The minimum optical phonon frequency and shear modulus of 11 crystals that contain sodium were computed in SIESTA 5.4.2 at the AM05 level and are listed here.

| crystal | structure | min. optical phonon at Γ (cm⁻¹) | shear modulus (GPa) |
|---|---|---|---|
| NaCd3 | Cu3Au type | 76.24 | 14.87 |
| NaSn3 | Cu3Au type | 49.80 | 11.90 |
| Na2Cd3Te4 | P-43m | 36.73 | 8.19 |
| Na3Li2Cl5 | C2/m | 53.04 | 15.95 |
| Na2NiO2 | I4/mmm | 123.96 | 8.10 |
| NaCaLaCl6 | P312 | 29.81 | 10.61 |
| NaLiHgTe2 | P-4m2 | 29.97 | 10.68 |
| NaCaLaBr6 | P312 | 20.78 | 8.71 |
| NaIn2 | P6/mmm | 35.43 | 9.60 |
| NaAg2 | P6/mmm | −59.84 | 13.02 |
| NaAu2 | P6/mmm | 10.43 | 22.93 |

NaAu2 has the highest shear modulus, 22.93 GPa, while Na2NiO2 has the lowest, 8.10 GPa. Across the table, the minimum optical phonon frequency says little about the shear modulus.

In the phonon frequency table, a negative entry stands for an imaginary frequency, which means the structure is not stable as given.